Maximum zone-centre phonon frequency without LO shift, formation energy, density and volume per atom of crystals of two elements

Calculated values (SevenNet-l3i5, SevenNet) of the maximum zone-centre phonon frequency without LO shift, formation energy, density and volume per atom are listed for 6 crystals of two elements.

```json
[
  {"crystal": "Zr3C (P6_322)", "max. phonon at Γ, no LO shift (cm⁻¹)": 435.69, "formation energy (eV/atom)": -0.50, "density (g/cm³)": 6.1, "volume per atom (Å³)": 19.3},
  {"crystal": "ScCo2 (cubic Laves)", "max. phonon at Γ, no LO shift (cm⁻¹)": 256.95, "formation energy (eV/atom)": -0.39, "density (g/cm³)": 6.6, "volume per atom (Å³)": 13.6},
  {"crystal": "Ge7Sn (Pmm2)", "max. phonon at Γ, no LO shift (cm⁻¹)": 226.53, "formation energy (eV/atom)": 0.01, "density (g/cm³)": 5.2, "volume per atom (Å³)": 25.0},
  {"crystal": "InBi (zinc blende)", "max. phonon at Γ, no LO shift (cm⁻¹)": 121.80, "formation energy (eV/atom)": 0.02, "density (g/cm³)": 6.7, "volume per atom (Å³)": 40.3},
  {"crystal": "Sn5Pb3 (C222)", "max. phonon at Γ, no LO shift (cm⁻¹)": 104.60, "formation energy (eV/atom)": 0.05, "density (g/cm³)": 8.3, "volume per atom (Å³)": 30.4},
  {"crystal": "V2Ni (antifluorite)", "max. phonon at Γ, no LO shift (cm⁻¹)": 286.86, "formation energy (eV/atom)": 0.46, "density (g/cm³)": 6.2, "volume per atom (Å³)": 14.2}
]
```

The highest density belongs to Sn5Pb3, at 8.3 g/cm³. The lowest belongs to Ge7Sn, at 5.2 g/cm³. Crystals with a higher maximum zone-centre phonon frequency without LO shift mostly have a lower density. This does not hold for V2Ni and Ge7Sn. The maximum zone-centre phonon frequency without LO shift of V2Ni, 286.86 cm⁻¹, exceeds the 226.53 cm⁻¹ of Ge7Sn, but the density of V2Ni is higher: 6.2 g/cm³ against 5.2 g/cm³.